## Crystals that contain zirconium: minimum direct gaps

We compute the minimum direct gaps of 10 crystals that contain zirconium with PBEsol, using SIESTA 5.4.2, and collect the results in the table. We take the crystal structures as relaxed with r2SCAN and do not relax them again. The mean atomic mass does not come from the calculations but follows from the formula.

| crystal | structure | mean atomic mass (u) | minimum direct gap (eV) |
|---|---|---|---|
| ZrHfSe4 | P2_1/m | 97.6 | 0.725 |
| Zr3HfS8 | P-4m2 | 59.1 | 0.737 |
| Ba2ZrTiO6 | Fm-3m | 51.0 | 2.265 |
| ZrHfPb2O6 | P4/mmm | 78.0 | 2.296 |
| Ba3ZrTi2O9 | Cmm2 | 49.5 | 2.339 |
| ZrHfTi2O8 | Pm | 41.1 | 2.885 |
| Ba2Zr3SnO9 | P4/mmm | 54.1 | 3.097 |
| Sr2ZrHfO6 | P4/mmm | 54.1 | 3.644 |
| Zr3SiO8 | P-43m | 35.8 | 3.826 |
| ZrSiO4 | I4_1/amd | 30.6 | 4.721 |

A higher mean atomic mass tends to go with a smaller minimum direct gap in this set. One exception involves Sr2ZrHfO6 and Ba3ZrTi2O9. The mean atomic mass of Sr2ZrHfO6 is higher (54.1 u against 49.5 u), but its minimum direct gap is larger (3.644 eV against 2.339 eV).

Such calculations cannot settle whether each crystal here can be made, and a few of them exist only on paper.